Results for crystals that contain silicon: c-axis product of resistivity and mean free path, elastic constant C33 and elastic constant C44

For 8 crystals that contain silicon, the c-axis product of resistivity and mean free path, elastic constant C33 and elastic constant C44 were calculated with PBEsol, using the unnamed code. The results are collected in the following table.

```
crystal   structure  c-axis product of resistivity and mean free path (×10⁻¹⁶ Ω m²)  C33 (GPa)  C44 (GPa)
NbWSi3Ge       P4mm                                                           62.87        437     195.44
NbWSi4       P4/mmm                                                           55.33        478     207.54
CoMoSi4      P4/mmm                                                           30.68        504     126.53
SrMgSi        P-6m2                                                           20.29         41      21.48
HfNbSi         P3m1                                                           18.64        237      66.59
HfRu2Si2     I4/mmm                                                           10.19        338      69.11
YNi2Si2      I4/mmm                                                            7.66        239      89.35
Pd2SiGe      P4/mmm                                                            6.80        124       1.66
```

The highest elastic constant C44 in the table was that of NbWSi4, 207.54 GPa, and the lowest was that of Pd2SiGe, 1.66 GPa. Where the elastic constant C33 was higher, the elastic constant C44 was mostly higher too. This did not hold for CoMoSi4 and NbWSi3Ge. The elastic constant C33 of CoMoSi4 was higher (504 GPa against 437 GPa), while its elastic constant C44 was lower (126.53 GPa against 195.44 GPa). The mean elastic constant C44 was 156.52 GPa for the 3 crystals that contain niobium and 61.63 GPa for the others.